We calculated the density, volume per atom, Fermi velocity and density of states near the Fermi level of 8 crystals of space group I4/mmm with LDA in CP2K and give the results in the table.

```
crystal	density (g/cm³)	volume per atom (Å³)	mean Fermi velocity (×10⁵ m/s)	DOS within 0.2 eV of the Fermi level (states/eV per atom)
Al3In	4.5	18.1	14.3	0.44
VNi3	9.0	10.4	2.8	0.64
TiGa3	7.2	14.8	5.7	0.34
Cu3Ge	9.1	12.0	8.8	0.25
Cr2Tl	11.9	14.3	3.1	0.91
CsI3	5.5	39.0	3.4	1.11
Ti2Ag	7.0	16.1	3.4	0.71
HgO	13.0	13.8	3.4	0.37
```

In most cases a crystal whose density is higher than another's has a volume per atom that is smaller. Compare Cr2Tl and VNi3: the density is 11.9 g/cm³ for Cr2Tl and 9.0 g/cm³ for VNi3, while the volume per atom is 14.3 Å³ and 10.4 Å³. So here the higher density goes with the larger volume per atom. The density of Cr2Tl is higher than that of VNi3 even though Cr2Tl has the larger volume per atom. The reason is that its atoms are heavier on average, 103 u against 57 u. Density is mean atomic mass divided by volume per atom, so the heavier atoms more than make up for the extra room. Of the crystals in the table, CsI3 has the largest volume per atom, 39.0 Å³, and VNi3 the smallest, 10.4 Å³.